Crystals with the rock-salt structure: density and volume per atom

Listed below are the density and volume per atom of 7 crystals with the rock-salt structure, as calculated with CHGNet 0.3.0 in the chgnet package. The column for mean atomic mass comes straight from the formula of each crystal, not from the calculations.

```
crystal  mean atomic mass (u)  density (g/cm³)  volume per atom (Å³)
KBr                      59.5            2.602                  38.0
NaBr                     51.4            3.079                  27.7
RbBr                     82.7            3.120                  44.0
MnS                      43.5            4.235                  17.1
InSi                     71.5            5.498                  21.6
CdS                      72.2            5.758                  20.8
TaSi                    104.5           10.636                  16.3
```

Of all entries, RbBr has the largest volume per atom (44.0 Å³) and TaSi the smallest (16.3 Å³). On the whole, density and volume per atom move in opposite directions: where the density is higher, the volume per atom tends to be smaller. One exception is RbBr: its density is higher than that of KBr (3.120 g/cm³ against 2.602 g/cm³), yet its volume per atom is larger, at 44.0 Å³ against 38.0 Å³. The higher density of RbBr, despite a larger volume per atom than KBr, comes from the mass of its atoms. On average they weigh 82.7 u, against 59.5 u for KBr. Of the entries, 3 contain bromine. Their mean volume per atom is 36.6 Å³, while the remaining crystals average 19.0 Å³.